Calculated band gaps are tabulated for 9 crystals that contain selenium. Calculations were done with PBE+rVV10L in VASP. The crystal structures had been relaxed with a different method, PBE+D3(BJ), before these calculations. The mean atomic mass is not a calculated result. It follows from the formula.

```
crystal,structure,mean atomic mass (u),band gap (eV)
Re2Se3S,P3m1,106.90,0.000
NbTeSe,P6_3mc,99.83,0.000
WSeS,P-6m2,98.29,0.851
W2SeS3,Pmn2_1,90.47,0.839
TeSe5,C2,87.08,0.305
TiTeSe,P3m1,84.81,0.000
ReMoSe2S2,Cm,84.04,0.000
Sn3Se4S2,P3m1,81.79,0.574
Ga4TeSe3,P2/m,80.43,0.500
```

In this table, the band gap does not follow the mean atomic mass in any clear way.